Calculated with PET-MAD-S 1.6 in UPET, the distance to the site's neighbours, substitution energy and change in volume per atom of 9 tantalum-doped crystals are collected in the table below.

```
crystal   crystal structure                      defect  mean distance to neighbours (Å)  substitution energy (eV)  change in volume (%)
Re3MoO12               Pmmm  Ta-doped, cell of 32 atoms                             1.95                      −3.8                  1.73
ReWO6                 Fm-3m  Ta-doped, cell of 32 atoms                             1.94                      −1.8                  0.91
WO3                    Im-3  Ta-doped, cell of 32 atoms                             1.95                      −0.9                  4.48
W3MoO12                  P4  Ta-doped, cell of 32 atoms                             1.93                      −0.7                  0.82
MoP                 WC type  Ta-doped, cell of 36 atoms                             2.48                      −0.4                  0.49
ScNbIr6B              F-43m  Ta-doped, cell of 36 atoms                             2.83                      −0.3                 −0.04
NbAl10W                P312  Ta-doped, cell of 48 atoms                             2.81                       0.2                 −0.05
TiAl2                  Cmmm  Ta-doped, cell of 36 atoms                             2.83                       0.5                  0.00
Ti3WO8                 Cmmm  Ta-doped, cell of 24 atoms                             1.99                       1.0                  1.81
```

At the top of the substitution energy range sits Ta-doped Ti3WO8 with 1.0 eV. At the bottom is Ta-doped Re3MoO12 with −3.8 eV. As a general tendency, a higher substitution energy goes with a larger distance to the site's neighbours in this table. Compare Ta-doped Ti3WO8 with Ta-doped ScNbIr6B. The substitution energy of Ta-doped Ti3WO8 is higher (1.0 eV against −0.3 eV), yet its distance to the site's neighbours (1.99 Å) is smaller than that of Ta-doped ScNbIr6B (2.83 Å). The same break in the pattern appears for Ta-doped W3MoO12 and Ta-doped Re3MoO12. Ta-doped W3MoO12's substitution energy is higher, at −0.7 eV against −3.8 eV, whereas Ta-doped W3MoO12's distance to the site's neighbours is smaller, at 1.93 Å against 1.95 Å.

Defect energies here are for neutral defects, with atoms exchanged with the pure elements.